Calculated with rev-vdW-DF2 in VASP, the lattice parameter c, lattice parameter b and volume per atom of 10 crystals of space group Imm2 that contain tellurium are collected in the table below.

| crystal | c (Å) | b (Å) | volume per atom (Å³) |
|---|---|---|---|
| Zr3WTe8 | 6.598 | 27.847 | 29.0 |
| Hf3WTe8 | 6.579 | 27.794 | 28.8 |
| Ti3WTe8 | 6.391 | 27.369 | 26.7 |
| Re3WTe8 | 6.426 | 27.640 | 25.6 |
| WMo3Te8 | 6.123 | 28.139 | 25.4 |
| ReMo3Te8 | 6.150 | 28.403 | 25.4 |
| Mo2Te3Se | 6.006 | 27.879 | 24.2 |
| WMo3Te6S2 | 5.953 | 27.689 | 23.6 |
| WTeSe | 5.903 | 27.716 | 23.3 |
| Mo2TeSe3 | 5.810 | 26.730 | 21.7 |

As a general tendency, a larger lattice parameter c goes with a larger volume per atom in this table. Against the tendency, Re3WTe8 shows a larger lattice parameter c than Ti3WTe8 (6.426 Å vs. 6.391 Å), while its volume per atom is smaller (25.6 Å³ vs. 26.7 Å³). At the top of the volume per atom range sits Zr3WTe8 with 29.0 Å³. At the bottom is Mo2TeSe3 with 21.7 Å³. Splitting the table, the 3 crystals that contain selenium average 23.1 Å³ in volume per atom, while the remaining ones average 26.4 Å³. Volume per atom is not monotonic along the series Ti3WTe8 26.7 Å³, Zr3WTe8 29.0 Å³, Hf3WTe8 28.8 Å³, although only a single element moves down its group.